For 20 crystals of space group Pm that contain gallium, bulk modulus and shear modulus were computed at the MACE-MPA-0 level with MACE 0.3.16, as listed below.

\begin{tabular}{lrr}
\hline
crystal & bulk modulus (GPa) & shear modulus (GPa) \\
\hline
Al2GaInSb4 & 47.7 & 22.8 \\
Al2GaIn3Sb3As3 & 49.8 & 22.2 \\
Ga3In5Sb4P4 & 53.5 & 23.2 \\
Ga4Sb2AsP & 55.8 & 29.6 \\
AlGa7Sb2As6 & 56.6 & 29.0 \\
AlGa2SbAs2 & 57.7 & 28.6 \\
Al2Ga2SbN3 & 67.0 & 35.7 \\
AlGa7Sb2P6 & 69.1 & 36.4 \\
AlGa2As2N & 71.2 & 32.6 \\
AlGaIn6P8 & 71.2 & 30.8 \\
Sc2GaAsN4 & 78.2 & 31.6 \\
AlGaInP3 & 83.2 & 40.0 \\
Al3Ga2InP6 & 86.2 & 41.1 \\
Zr3TiAl3Ga & 108.3 & 57.3 \\
ZrTi3Al3Ga & 116.9 & 64.7 \\
AlGa3In4N8 & 122.5 & 63.5 \\
Ga5In3N8 & 127.2 & 71.7 \\
Sc3Al3Ga2N8 & 151.7 & 68.4 \\
Be2Al3GaO8 & 152.2 & 63.3 \\
Mg2Al2GaInO8 & 162.9 & 68.5 \\
\hline
\end{tabular}

A higher bulk modulus tends to go with a higher shear modulus in this set. Compare Sc2GaAsN4 with AlGa7Sb2P6: bulk modulus 78.2 GPa and 69.1 GPa, shear modulus 31.6 GPa and 36.4 GPa. Here the higher bulk modulus comes with the lower shear modulus. AlGaIn6P8 is another exception. Its bulk modulus is higher than that of Al2Ga2SbN3 (71.2 GPa against 67.0 GPa), yet its shear modulus is lower than that of Al2Ga2SbN3 (30.8 GPa against 35.7 GPa). Ga5In3N8 has the highest shear modulus in the table, 71.7 GPa, and Al2GaIn3Sb3As3 the lowest, 22.2 GPa.